For 11 selenium vacancies I calculated the outward shift of the neighbours, maximum shift of a host atom and gap between filled and empty levels with PBEsol, using GPAW. The results are in the table below.

```
crystal,crystal structure,defect,mean outward shift of neighbours (Å),max. shift of a host atom (Å),gap between filled and empty levels (eV)
Bi2Sb2Te3Se3,–,"Se vacancy (site 2 of 3), sheet, cell of 19 atoms",-0.05,0.10,0.404
SnPbSe2,P4/mmm,"Se vacancy (next to 2 Pb and 4 Sn), cell of 31 atoms",-0.09,0.22,0.000
ZnSe2,Pa-3,"Se vacancy, cell of 23 atoms",0.07,0.26,0.746
Al2Se3,R3,"Se vacancy (site 3 of 4), cell of 39 atoms",-0.28,0.30,0.750
ZrSnSe2S2,Cc,"Se vacancy (next to 2 Sn and 1 Zr), cell of 23 atoms",0.15,0.35,0.000
Ge2SnTe2Se,P3m1,"Se vacancy, cell of 23 atoms",-0.23,0.40,0.000
MnGeP2Se6,–,"Se vacancy, sheet, cell of 29 atoms",-0.33,0.41,0.266
Ge3TeSeS,Cm,"Se vacancy, cell of 23 atoms",-0.23,0.53,0.225
VAlSe4,I-4,"Se vacancy, cell of 29 atoms",-0.31,0.69,0.375
Cd3Te2Se,I-4m2,"Se vacancy, cell of 29 atoms",-0.27,0.77,0.964
CaSeO4,I4_1/a,"Se vacancy, cell of 23 atoms",-0.33,1.25,0.155
```

Of all entries, the Se vacancy in CaSeO4 has the largest maximum shift of a host atom, at 1.25 Å, and the Se vacancy in Bi2Sb2Te3Se3 has the smallest, at 0.10 Å. As a rule, the larger the maximum shift of a host atom, the smaller the outward shift of the neighbours, although the trend is not strict. One case against the trend: for the Se vacancy in ZrSnSe2S2 the maximum shift of a host atom is 0.35 Å and the outward shift of the neighbours is 0.15 Å, for the Se vacancy in SnPbSe2 the maximum shift of a host atom is 0.22 Å and the outward shift of the neighbours is -0.09 Å. The larger maximum shift of a host atom here comes with the larger outward shift of the neighbours.